We report the formation energy and density of states near the Fermi level of 7 crystals that contain boron. The values were obtained from PBEsol calculations in GPAW.

\begin{tabular}{lrrr}
\hline
crystal & structure & formation energy (eV/atom) & DOS within 0.2 eV of the Fermi level (states/eV per atom) \\
\hline
VFeB & P-62m & -0.621 & 0.819 \\
HfVB2 & Pmn2\_1 & -0.745 & 0.410 \\
Tl2MoB2 & Imm2 & 0.622 & 0.386 \\
FePd3B4 & Cm & -0.098 & 0.313 \\
YB2C2 & P4/mbm & -0.506 & 0.174 \\
B4PN3 & P3m1 & -0.699 & 0.078 \\
B3PN2 & P3m1 & -0.556 & 0.063 \\
\hline
\end{tabular}

The highest formation energy in the table belongs to Tl2MoB2, at 0.622 eV/atom, and the lowest formation energy to HfVB2, at -0.745 eV/atom. For these crystals, knowing the formation energy says little about the density of states near the Fermi level.